For 12 crystals that contain cadmium I ran Stillinger-Weber calculations in LAMMPS 22 Jul 2025. The table gives the resulting maximum zone-centre phonon frequency without LO shift, Young's modulus and density.

| crystal | structure | max. phonon at Γ, no LO shift (cm⁻¹) | Young's modulus (GPa) | density (g/cm³) |
|---|---|---|---|---|
| Zn4Cd4SeS7 | P3m1 | 447.9 | 99 | 4.66 |
| Zn4CdSe3S2 | R3m | 434.2 | 87 | 4.95 |
| Cd4HgS5 | Cm | 378.2 | 94 | 5.41 |
| Zn3CdTeSe3 | Pmm2 | 319.1 | 80 | 5.50 |
| Zn2Cd2Te3Se | P3m1 | 291.4 | 59 | 5.76 |
| Cd5Hg2TeS6 | R3m | 371.7 | 81 | 5.84 |
| Cd6HgTe6Se | Cm | 230.8 | 53 | 6.18 |
| Cd5HgTeSe5 | P3m1 | 254.2 | 66 | 6.19 |
| Zn3Cd2HgTe6 | P3m1 | 269.3 | 51 | 6.20 |
| Cd3HgTe3S | P3m1 | 334.5 | 55 | 6.29 |
| Cd3Hg3Se2S4 | Cm | 363.4 | 76 | 6.54 |
| CdHg2Se3 | C222 | 237.8 | 59 | 7.42 |

Zn4Cd4SeS7 has the highest maximum zone-centre phonon frequency without LO shift in the table, 447.9 cm⁻¹. Cd6HgTe6Se has the lowest, 230.8 cm⁻¹. Crystals with a higher Young's modulus mostly have a higher maximum zone-centre phonon frequency without LO shift too. Cd5HgTeSe5 and Cd3HgTe3S go against this. Cd5HgTeSe5 has the higher Young's modulus (66 GPa against 55 GPa), yet its maximum zone-centre phonon frequency without LO shift is lower: 254.2 cm⁻¹ against 334.5 cm⁻¹. Averaged over the 6 crystals that contain sulfur, the maximum zone-centre phonon frequency without LO shift is 388.3 cm⁻¹. For the others it is 267.1 cm⁻¹. Calculations of this kind do not show whether all of these crystals can be made. Some exist only on paper.